Below are the effective hole mass and band gap of 12 crystals of space group Pm, all calculated in CP2K at the LDA level.

```
crystal        hole mass (mₑ)  band gap (eV)
ZrSi3Ge2N8               1.20           2.49
MgZn2Al2Si3N8            0.99           2.36
CdSiH2O4                 1.21           2.32
Si7SnC8                  0.70           1.65
Al8As5P3                 0.29           1.28
Ga8Se7S                  0.21           0.80
Zr3TiSe2O6               0.53           0.78
Zn2CdHgS4                0.23           0.68
Zn5HgSe6                 0.16           0.57
In4SeS3                  0.27           0.48
AlGa2InAs4               0.08           0.48
GeSnS2                   0.24           0.33
```

Where the band gap is larger, the effective hole mass tends to be larger too. Ga8Se7S goes against this: its band gap is larger than that of In4SeS3 (0.80 eV against 0.48 eV), yet its effective hole mass is smaller (0.21 mₑ against 0.27 mₑ). LDA usually gives band gaps smaller than those measured.